The maximum zone-centre phonon frequency without LO shift and transverse speed of sound of crystals of space group Pmmm that contain platinum

For 8 crystals of space group Pmmm that contain platinum, the table gives the maximum zone-centre phonon frequency without LO shift and transverse speed of sound as calculated with SevenNet-l3i5 in SevenNet 0.13.0.

| crystal | max. phonon at Γ, no LO shift (cm⁻¹) | transverse speed of sound (km/s) |
|---|---|---|
| InCuAgPt | 173.72 | 1.50 |
| GaCuAgPt | 191.47 | 1.58 |
| Pd2Pt2GeSn | 210.53 | 1.42 |
| NiPdPt2 | 215.40 | 1.89 |
| AlCuAgPt | 235.42 | 1.90 |
| MnFe2Co5Pt4 | 239.68 | 2.59 |
| CoNiPt2 | 251.05 | 2.41 |
| FeCoNiPt | 256.37 | 2.54 |

No crystal in the table exceeds the transverse speed of sound of MnFe2Co5Pt4 (2.59 km/s), and none falls below that of Pd2Pt2GeSn (1.42 km/s). As a tendency, crystals whose maximum zone-centre phonon frequency without LO shift is higher also have a higher transverse speed of sound. The tendency does not hold for Pd2Pt2GeSn and InCuAgPt: the maximum zone-centre phonon frequency without LO shift of Pd2Pt2GeSn is higher (210.53 cm⁻¹ against 173.72 cm⁻¹), but its transverse speed of sound, 1.42 km/s, is lower than that of InCuAgPt, 1.50 km/s. The transverse speed of sound decreases at each step of the series AlCuAgPt 1.90 km/s, GaCuAgPt 1.58 km/s, InCuAgPt 1.50 km/s, where a single element moves down its group.